# Density of states near the Fermi level, mean nearest-neighbour distance and work function: values for films with (010) faces

The following entries cover 6 films with (010) faces. Their density of states near the Fermi level, mean nearest-neighbour distance and work function are calculated values, obtained with PBEsol in Quantum ESPRESSO.

```
crystal        crystal structure    film  DOS within 0.2 eV of the Fermi level (states/eV per atom)  mean nearest-neighbour distance (Å)  work function (eV)
FeCo(010)                   Cmmm   8.0 Å                                                       0.89                                2.379                 5.1
Pt2SiGe(010)              Pmc2_1  18.1 Å                                                       0.40                                2.415                 4.7
W3Mo2(010)                  Fmmm   4.4 Å                                                       1.06                                2.564                 4.6
ZrNb3(010)                  Cmmm   4.8 Å                                                       1.49                                2.738                 4.5
Hf4CN(010)                  Cmmm  11.3 Å                                                       0.73                                2.216                 3.5
HfTi2CN2(010)               Imm2   8.7 Å                                                       0.28                                2.077                 3.1
```

No crystal in the table exceeds the mean nearest-neighbour distance of ZrNb3(010), which is 2.738 Å, and none falls below that of HfTi2CN2(010), which is 2.077 Å. A higher density of states near the Fermi level generally goes with a larger mean nearest-neighbour distance in this table, with some exceptions. The tendency does not hold for FeCo(010) and Pt2SiGe(010). With a density of states near the Fermi level of 0.89 states/eV per atom, FeCo(010) exceeds Pt2SiGe(010) (0.40 states/eV per atom), while its mean nearest-neighbour distance of 2.379 Å is smaller than the 2.415 Å of Pt2SiGe(010).